# Computed electron affinity and minimum direct gap of films that contain oxygen

Let's start with the table. It holds the electron affinity and minimum direct gap of 9 films that contain oxygen, all computed with BLYP in VASP. The geometry of each crystal comes from an earlier relaxation with PBEsol.

| crystal | crystal structure | film | electron affinity (eV) | minimum direct gap (eV) |
|---|---|---|---|---|
| AlInCdO4(11-20) | R3m | 8.3 Å | 4.42 | 1.35 |
| Ta2O5(010) | Cmmm | 19.5 Å | 4.47 | 1.97 |
| BiAsO4(001) | I4_1/a | 5.8 Å | 4.36 | 2.91 |
| La2MgTiO6(010) | P2_1/c | 11.1 Å | 2.69 | 3.02 |
| ZrTiO4(100) | I-4m2 | 7.8 Å | 3.62 | 3.27 |
| MgTiO3(0001) | R-3 | 4.6 Å | 1.41 | 3.43 |
| ZrHfO4(010) | Pc | 15.1 Å | 3.42 | 3.56 |
| HfO2(100) | – | 7 Å, O at the surface | 1.95 | 3.72 |
| ZrO2(010) | Pnma | 8.0 Å | 2.54 | 4.58 |

As a rough pattern, crystals with a larger electron affinity tend to have a smaller minimum direct gap, though not every pair follows it. One pair that breaks the pattern is ZrO2(010) and MgTiO3(0001). The electron affinity of ZrO2(010) is 2.54 eV and that of MgTiO3(0001) is 1.41 eV, yet the minimum direct gap of ZrO2(010), 4.58 eV, is larger than the 3.43 eV of MgTiO3(0001). If we split the table, the 3 crystals that contain zirconium average 3.80 eV in minimum direct gap, and the others average 2.73 eV.